**Crystals of space group I4/mmm: Fermi velocity, volume per atom and density of states near the Fermi level**

This update covers 8 crystals of space group I4/mmm, with the Fermi velocity, volume per atom and density of states near the Fermi level of each calculated with rev-vdW-DF2 in CP2K 2026.2.

```
crystal	mean Fermi velocity (×10⁵ m/s)	volume per atom (Å³)	DOS within 0.2 eV of the Fermi level (states/eV per atom)
NbRe2	6.241	15.8	0.79
MoAs2	5.315	16.6	0.70
MgN2	3.913	10.1	0.55
SrN2	5.092	15.3	0.52
CaN2	5.372	12.7	0.45
YAu2	6.608	20.7	0.36
CdHg2	11.244	24.9	0.32
AlAu2	11.498	16.6	0.24
```

On the whole, the volume per atom follows the Fermi velocity upward, although some crystals may not fit the trend. Compare NbRe2 with MoAs2. The Fermi velocity is higher for NbRe2 (6.241 ×10⁵ m/s against 5.315 ×10⁵ m/s), but the volume per atom of NbRe2 is smaller (15.8 Å³ against 16.6 Å³). The Fermi velocity ranges from 3.913 ×10⁵ m/s for MgN2 up to 11.498 ×10⁵ m/s for AlAu2.